This section reports the mean nearest-neighbour distance and density of 11 crystals that contain zirconium. The values were calculated with SevenNet 0.13.0, using SevenNet-l3i5. The column of mean atomic mass is given for reference and follows from the formula alone.

```
crystal	structure	mean atomic mass (u)	mean nearest-neighbour distance (Å)	density (g/cm³)
Sc2ZrSiO7	Cm	29	1.8460	3.587
ZrTi3O8	P-42m	30	1.9171	4.800
ZrPbO4	I4_1/amd	60	2.0860	7.107
Zr3MoO8	C222	41	2.0885	4.711
ZrSnPb2O6	Fm-3m	72	2.2460	8.269
Ba2ZrNbO6	P4/mmm	55	2.2557	6.201
ZrHf2WC4	C2/m	85	2.2577	11.608
Zr4AlGeC2	P-6m2	61	2.4771	5.903
ZrTi3Si4	Pm	43	2.5188	4.580
ZrGa3	I4/mmm	75	2.7648	7.063
Zr2Ga	I4/mcm	84	2.8363	6.795
```

A broad positive relation between density and mean atomic mass is observed: a higher density mostly goes with a higher mean atomic mass. A counterexample is ZrTi3O8, whose density (4.800 g/cm³) is higher than that of ZrTi3Si4 (4.580 g/cm³) but whose mean atomic mass (30 u) is lower than the value for ZrTi3Si4 (43 u).

The lower density of ZrTi3Si4 compared with ZrTi3O8 is explained by its volume per atom of 15.73 Å³, against 10.46 Å³, which outweighs its heavier atoms. ZrPbO4 and Zr2Ga likewise depart from the tendency. The density of ZrPbO4 is higher (7.107 g/cm³ versus 6.795 g/cm³), but its mean atomic mass of 60 u is lower than the 84 u obtained for Zr2Ga. Zr2Ga is less dense than ZrPbO4 despite its heavier atoms. This follows from the larger volume per atom of Zr2Ga, 20.54 Å³ against 14.11 Å³. The calculations do not establish that every crystal listed can be made. Some of them are purely hypothetical.